### Results for crystals of space group P-6m2: density, lattice parameter a and minimum direct gap

This table holds density, lattice parameter a and minimum direct gap for 8 crystals of space group P-6m2. The values come from LDA calculations run in ABINIT 10.8.3.

```
crystal,density (g/cm³),a (Å),minimum direct gap (eV)
BN,2.4,2.489,4.4
AlBN2,2.3,2.838,2.4
GaBN2,3.7,2.903,1.9
B2AsN,3.6,3.012,0.5
Al2CO,3.3,3.417,1.9
InAlN2,5.8,3.523,1.6
GaS,4.1,3.539,1.6
Y2BrNF2,5.1,3.884,2.5
```

The largest lattice parameter a in the table belongs to Y2BrNF2, at 3.884 Å. At the other end is BN, with 2.489 Å. Crystals with a higher density mostly have a larger lattice parameter a as well. The tendency does not hold for GaBN2 and Al2CO. The density of GaBN2 is higher, at 3.7 g/cm³ against 3.3 g/cm³, but its lattice parameter a is smaller: 2.903 Å against 3.417 Å. Of the crystals in the table, 4 contain boron. Their mean lattice parameter a is 2.811 Å, and that of the others is 3.591 Å.